The table below lists 6 crystals of space group P4_2/nmc with their lattice parameter c and maximum zone-centre phonon frequency without LO shift. All values were calculated with LDA in VASP 6.6.1.

```
crystal  c (Å)  max. phonon at Γ, no LO shift (cm⁻¹)
HfSe2    6.583                                   237
TiO2     5.013                                   702
SnO2     5.322                                   720
HfO2     5.075                                   686
ZrO2     5.114                                   662
HfS2     6.253                                   387
```

Of all crystals here, HfSe2 comes out with the lowest maximum zone-centre phonon frequency without LO shift, 237 cm⁻¹. At the other end is SnO2, with 720 cm⁻¹. In most cases, the crystal with the higher maximum zone-centre phonon frequency without LO shift has the smaller lattice parameter c. An exception: SnO2 has a maximum zone-centre phonon frequency without LO shift of 720 cm⁻¹ and HfO2 one of 686 cm⁻¹, so the maximum zone-centre phonon frequency without LO shift of SnO2 is higher. Even so, the lattice parameter c of SnO2 (5.322 Å) is larger than that of HfO2 (5.075 Å). Along HfO2 686 cm⁻¹, HfS2 387 cm⁻¹, HfSe2 237 cm⁻¹, where one element is replaced by the next one down its group, the maximum zone-centre phonon frequency without LO shift goes down at each step. The 3 crystals that contain hafnium have a mean maximum zone-centre phonon frequency without LO shift of 437 cm⁻¹, while the others average 695 cm⁻¹.